Using the unnamed code with HSE06, we calculated the Young's modulus and Poisson's ratio of 6 crystals that contain cadmium. Here are the numbers.

| crystal | structure | Young's modulus (GPa) | Poisson's ratio |
|---|---|---|---|
| CdS | zinc blende | 51.07 | 0.36 |
| MgCd3S4 | P-43m | 52.07 | 0.35 |
| MgCdS2 | P-4m2 | 53.43 | 0.35 |
| Mg3CdS4 | P-43m | 54.98 | 0.35 |
| CdBiO3 | R3 | 101.47 | 0.35 |
| Cd2BiSbO6 | R3 | 111.12 | 0.35 |

Broadly speaking, the crystals whose Young's modulus is higher are the ones whose Poisson's ratio is lower. The mean Young's modulus is 53.49 GPa for the group of 3 crystals that contain magnesium, against 87.89 GPa outside that group.